Table of volume per atom and minimum optical phonon frequency for crystals with the cubic Laves structure

Calculations with PBEsol in SIESTA provided the volume per atom and minimum optical phonon frequency of the 7 crystals with the cubic Laves structure in the table. Unlike the other columns, the mean atomic mass was derived from the formula.

| crystal | volume per atom (Å³) | min. optical phonon at Γ (cm⁻¹) | mean atomic mass (u) |
|---|---|---|---|
| ZrZn2 | 15.96 | 104.01 | 74 |
| NaAg2 | 20.19 | 62.85 | 80 |
| NaIn2 | 27.47 | 24.52 | 84 |
| HfMo2 | 17.61 | 140.17 | 123 |
| NaAu2 | 20.13 | 54.23 | 139 |
| HfW2 | 17.93 | 132.87 | 182 |
| Au2Pb | 20.92 | -30.62 | 200 |

With 27.47 Å³, the volume per atom of NaIn2 is the largest in the set. With 15.96 Å³, that of ZrZn2 is the smallest. The minimum optical phonon frequency tends to decrease as the volume per atom increases: crystals whose volume per atom is larger mostly have a lower minimum optical phonon frequency. Compared with NaAu2, NaAg2 has a larger volume per atom (20.19 Å³ against 20.13 Å³) and nevertheless a higher minimum optical phonon frequency (62.85 cm⁻¹ against 54.23 cm⁻¹). Grouping the table by whether the crystals contain sodium gives a mean volume per atom of 22.60 Å³ for those 3 crystals and 18.11 Å³ for the others. The negative entries in the phonon frequency table correspond to imaginary frequencies. Each such entry indicates that the structure is not stable in this form.